### Progress table: minimum direct gap, ionisation energy and electron affinity of films with (11-20) faces

I have now computed minimum direct gap, ionisation energy and electron affinity for 18 films with (11-20) faces with PBE, running CP2K, and the results are collected in the following table. I did not relax the structures in this step. They come from an earlier relaxation with LDA.

| crystal | crystal structure | film | minimum direct gap (eV) | ionisation energy (eV) | electron affinity (eV) |
|---|---|---|---|---|---|
| InN(11-20) | wurtzite | 7.0 Å | 0.67 | 5.3 | 4.716 |
| Al2AsP(11-20) | P3m1 | 5.9 Å | 1.17 | 5.7 | 4.574 |
| Si2GeC(11-20) | P3m1 | 3.4 Å | 0.65 | 4.8 | 4.198 |
| Ga5AsP2N2(11-20) | R3m | 7.2 Å | 1.07 | 5.2 | 4.145 |
| Ga3AsP2(11-20) | P3m1 | 7.7 Å | 1.53 | 5.2 | 4.108 |
| Al2InBSb4(11-20) | R3m | 8.4 Å | 0.78 | 4.6 | 4.029 |
| CdSnTe2(11-20) | R-3m | 4.3 Å | 1.33 | 4.8 | 4.028 |
| GaAlSb2(11-20) | R3m | 8.6 Å | 1.04 | 4.6 | 3.986 |
| Ga3SbAsP(11-20) | P3m1 | 8.0 Å | 1.29 | 4.8 | 3.901 |
| ScNbCo2Sb2(11-20) | R3m | 4.2 Å | 0.25 | 3.9 | 3.765 |
| CaZn2Sb2(11-20) | P-3m1 | 6.6 Å | 0.72 | 4.0 | 3.649 |
| GaInSbAs(11-20) | R3m | 4.3 Å | 1.54 | 5.0 | 3.637 |
| Zn5Se2S3(11-20) | R3m | 7.6 Å | 2.47 | 5.9 | 3.406 |
| ScGaN2(11-20) | R-3m | 6.2 Å | 1.15 | 4.0 | 2.854 |
| Al2CO(11-20) | P-6m2 | 6.9 Å | 2.92 | 5.3 | 2.634 |
| NaNbO3(11-20) | R3c | 5.4 Å | 3.43 | 5.6 | 2.170 |
| LuScO3(11-20) | P3m1 | 6.9 Å | 3.16 | 4.6 | 1.573 |
| CaHfO2F2(11-20) | R3m | 7.3 Å | 4.86 | 6.0 | 1.142 |

Among these results, CaHfO2F2(11-20) has the smallest electron affinity (1.142 eV) and InN(11-20) the largest electron affinity (4.716 eV). Broadly, a crystal with a larger minimum direct gap has a smaller electron affinity in these results. The trend fails for Al2AsP(11-20) and ScNbCo2Sb2(11-20). Al2AsP(11-20) leads in minimum direct gap, 1.17 eV to 0.25 eV, and yet its electron affinity of 4.574 eV is larger than the 3.765 eV of ScNbCo2Sb2(11-20). Although Al2AsP(11-20) (1.17 eV) and ScGaN2(11-20) (1.15 eV) are nearly equal in minimum direct gap, they differ clearly in electron affinity, with 4.574 eV and 2.854 eV respectively. I split the table: the mean electron affinity is 1.880 eV for the 4 crystals that contain oxygen and 3.928 eV for the remaining ones.